### Density and volume per atom of crystals of space group P-3m1, calculated values

The following table reports calculated density and volume per atom for 14 crystals of space group P-3m1. The calculations were made with PBE, and the unnamed code was used throughout. The values of mean atomic mass are taken from the formula of each crystal and were not calculated.

```json
[
  {"crystal": "GeSn5Se6", "density (g/cm³)": 5.9, "volume per atom (Å³)": 26.79, "mean atomic mass (u)": 95},
  {"crystal": "K2PtO2", "density (g/cm³)": 4.7, "volume per atom (Å³)": 21.39, "mean atomic mass (u)": 61},
  {"crystal": "ZnCd2Se2S", "density (g/cm³)": 5.2, "volume per atom (Å³)": 25.44, "mean atomic mass (u)": 80},
  {"crystal": "Sn2As3", "density (g/cm³)": 6.0, "volume per atom (Å³)": 25.49, "mean atomic mass (u)": 92},
  {"crystal": "Ta3Bi2I3", "density (g/cm³)": 9.2, "volume per atom (Å³)": 30.18, "mean atomic mass (u)": 168},
  {"crystal": "Ga3Sb", "density (g/cm³)": 6.1, "volume per atom (Å³)": 22.63, "mean atomic mass (u)": 83},
  {"crystal": "Mg2Ti2O3", "density (g/cm³)": 4.2, "volume per atom (Å³)": 10.95, "mean atomic mass (u)": 27},
  {"crystal": "Mg3F2", "density (g/cm³)": 1.9, "volume per atom (Å³)": 19.28, "mean atomic mass (u)": 22},
  {"crystal": "Sc2SnS", "density (g/cm³)": 4.7, "volume per atom (Å³)": 21.08, "mean atomic mass (u)": 60},
  {"crystal": "Sn3Br2", "density (g/cm³)": 3.9, "volume per atom (Å³)": 44.13, "mean atomic mass (u)": 103},
  {"crystal": "Sb2C3", "density (g/cm³)": 6.5, "volume per atom (Å³)": 14.27, "mean atomic mass (u)": 56},
  {"crystal": "Nb2As3", "density (g/cm³)": 7.1, "volume per atom (Å³)": 19.16, "mean atomic mass (u)": 82},
  {"crystal": "Zn7O", "density (g/cm³)": 6.9, "volume per atom (Å³)": 14.21, "mean atomic mass (u)": 59},
  {"crystal": "Cs2Ge", "density (g/cm³)": 2.9, "volume per atom (Å³)": 65.13, "mean atomic mass (u)": 113}
]
```

The values of density lie between 1.9 g/cm³, found for Mg3F2, and 9.2 g/cm³, found for Ta3Bi2I3. No clear relation between the mean atomic mass and the density can be discerned in this table.